### Crystals that contain strontium: calculated minimum direct gap, formation energy and effective hole mass

Calculations with LAK in VASP supply the minimum direct gap, formation energy and effective hole mass of the 17 crystals that contain strontium gathered in the following table.

| crystal | minimum direct gap (eV) | formation energy (eV/atom) | hole mass (mₑ) |
|---|---|---|---|
| CsSrBr3 (Pnma) | 5.077 | −2.44 | 1.433 |
| BaSrHfSnO6 (F-43m) | 4.978 | −3.17 | 1.233 |
| BaSrW2O8 (I-4) | 4.977 | −2.96 | 2.748 |
| BaSrZrHfO6 (F-43m) | 4.113 | −3.70 | 1.304 |
| Sr2BiSbO6 (C2/m) | 3.575 | −2.33 | 1.065 |
| Sr2TaBiO6 (R-3) | 3.063 | −2.82 | 0.518 |
| BaSrHfTiO6 (F-43m) | 3.012 | −3.61 | 1.258 |
| Sr2HfPbO6 (Fm-3m) | 2.997 | −2.81 | 1.300 |
| SrTiAl2O6 (R32) | 2.193 | −3.10 | 1.381 |
| SrTi2PbO6 (P-6m2) | 2.184 | −2.80 | 2.314 |
| Sr2TiPbO6 (Fm-3m) | 2.178 | −2.68 | 1.215 |
| Sr3Si2As4 (C2/c) | 1.450 | −0.91 | 0.442 |
| SrHfSe3 (cubic perovskite) | 1.439 | −1.56 | 0.526 |
| SrPbPBr (Pmm2) | 1.301 | −1.03 | 1.113 |
| SrTiBi2O6 (R32) | 0.995 | −2.10 | 0.603 |
| Sr3Si2Sb4 (C2/c) | 0.942 | −0.64 | 0.353 |
| Sr2SnPbO6 (Fm-3m) | 0.386 | −2.21 | 1.121 |

Across the table, the effective hole mass is largest for BaSrW2O8 (2.748 mₑ) and smallest for Sr3Si2Sb4 (0.353 mₑ). A larger effective hole mass is, for the most part, accompanied by a lower formation energy. Against this tendency, CsSrBr3 has a larger effective hole mass than BaSrHfSnO6 (1.433 mₑ against 1.233 mₑ) but a higher formation energy (−2.44 eV/atom against −3.17 eV/atom). SrTi2PbO6 and BaSrHfTiO6 likewise run against the tendency, since SrTi2PbO6 combines a larger effective hole mass (2.314 mₑ versus 1.258 mₑ for BaSrHfTiO6) with a formation energy of −2.80 eV/atom, which is higher than the −3.61 eV/atom found for BaSrHfTiO6. Among the 4 crystals that contain barium, the mean effective hole mass is 1.636 mₑ, compared with 1.030 mₑ for the remaining ones. Despite almost equal effective hole masses, 0.518 mₑ for Sr2TaBiO6 and 0.526 mₑ for SrHfSe3, the two differ clearly in formation energy: −2.82 eV/atom against −1.56 eV/atom.